# Calculated mean nearest-neighbour distance, ionisation energy and minimum direct gap of films with (100) faces

The mean nearest-neighbour distance, ionisation energy and minimum direct gap shown here for 8 films with (100) faces come from PBEsol calculations run in VASP 6.6.1.

| crystal | crystal structure | film | mean nearest-neighbour distance (Å) | ionisation energy (eV) | minimum direct gap (eV) |
|---|---|---|---|---|---|
| In3Sb2As(100) | I-4m2 | 9.1 Å | 2.7251 | 4.61 | 0.6 |
| In2CuPS2(100) | I-4m2 | 4.0 Å | 2.3599 | 5.06 | 0.8 |
| Al2Ga2P3Cl3(100) | C2 | 20.5 Å | 2.3502 | 5.59 | 1.3 |
| Bi2SeO2(100) | I4/mmm | 7.7 Å | 2.3105 | 4.90 | 1.6 |
| YSc2InN4(100) | I4/mmm | 4.6 Å | 2.1805 | 3.54 | 1.2 |
| Zr2Hf3O10(100) | – | 9 Å, Zr at the surface | 2.0528 | 5.02 | 3.0 |
| SnO2(100) | P4_2/mnm | 9.5 Å | 2.0389 | 8.08 | 1.6 |
| HfTiO4(100) | C2/m | 15.0 Å | 1.9621 | 6.06 | 2.2 |

There is a general tendency here: the mean nearest-neighbour distance is mostly smaller where the minimum direct gap is larger. Al2Ga2P3Cl3(100) doesn't follow this tendency: its minimum direct gap is larger than that of YSc2InN4(100) (1.3 eV against 1.2 eV), yet its mean nearest-neighbour distance is larger (2.3502 Å against 2.1805 Å). The largest mean nearest-neighbour distance in the table belongs to In3Sb2As(100), at 2.7251 Å, and the smallest mean nearest-neighbour distance belongs to HfTiO4(100), at 1.9621 Å.